### Crystals of space group R3m and their formation energies

Below you'll find 17 crystals of space group R3m with their formation energies. These are calculated values. The method was PBEsol, run in VASP 6.6.1. The mean atomic mass is simply taken from the composition.

| crystal | mean atomic mass (u) | formation energy (eV/atom) |
|---|---|---|
| MgAu2Sn2Pb | 144 | -0.2745 |
| Hg2AsCl | 128 | -0.1447 |
| BiSbSe3 | 114 | 0.0152 |
| LaInTeO | 99 | -1.7300 |
| SiSn3 | 96 | 0.1143 |
| Cd4HgSe2S3 | 90 | -0.5090 |
| In2Pd3PCl | 88 | -0.4575 |
| AlIn4As3P2 | 77 | -0.2368 |
| Ga4InAs5 | 77 | -0.2709 |
| Sc2Hf3C4O | 69 | -1.2921 |
| AlIn6As2N5 | 67 | 0.0251 |
| CoNi2Ru2Si10 | 44 | -0.4471 |
| LaAlO3 | 43 | -3.1127 |
| Al8As4P3N | 39 | -0.4784 |
| YInB2N4 | 35 | 0.2102 |
| GeSnC12 | 24 | 0.8432 |
| Al2GaB2N5 | 22 | -0.9292 |

For formation energy, GeSnC12 is at the top with 0.8432 eV/atom. LaAlO3 is at the bottom with -3.1127 eV/atom. Sorting by mean atomic mass doesn't bring the formation energy into any clear order. The mean formation energy is -2.0449 eV/atom for the 3 crystals that contain oxygen. It is -0.1814 eV/atom for all others.